### Computed mean nearest-neighbour distances for a set of crystals of three elements

The table below lists the mean nearest-neighbour distances of 10 crystals of three elements, calculated with PBE in Quantum ESPRESSO 7.5. Note on the mean atomic mass: it follows from the composition and is not an output of the calculations.

\begin{tabular}{lrrr}
\hline
crystal & structure & mean atomic mass (u) & mean nearest-neighbour distance (Å) \\
\hline
Zn2P2O7 & C2/m & 28 & 1.63 \\
Si3Ge3N8 & Pm & 30 & 1.77 \\
GaAlN2 & Pmn2\_1 & 31 & 1.92 \\
ZrMo2N3 & P-3m1 & 54 & 2.18 \\
Ca2WN2 & C2/m & 58 & 2.12 \\
CsKCl2 & P4/mmm & 61 & 3.39 \\
Cs4RbF5 & C2/m & 71 & 2.97 \\
Hf2TiN3 & P-3m1 & 74 & 2.22 \\
Sn2SeS & Pmm2 & 87 & 2.85 \\
Ga4Sb3As & P3m1 & 90 & 2.61 \\
\hline
\end{tabular}

As a rule, though not in every case, the mean atomic mass is higher where the mean nearest-neighbour distance is larger. For CsKCl2 and Ga4Sb3As the pattern is reversed: CsKCl2 has the larger mean nearest-neighbour distance (3.39 Å vs 2.61 Å) but the lower mean atomic mass (61 u vs 90 u).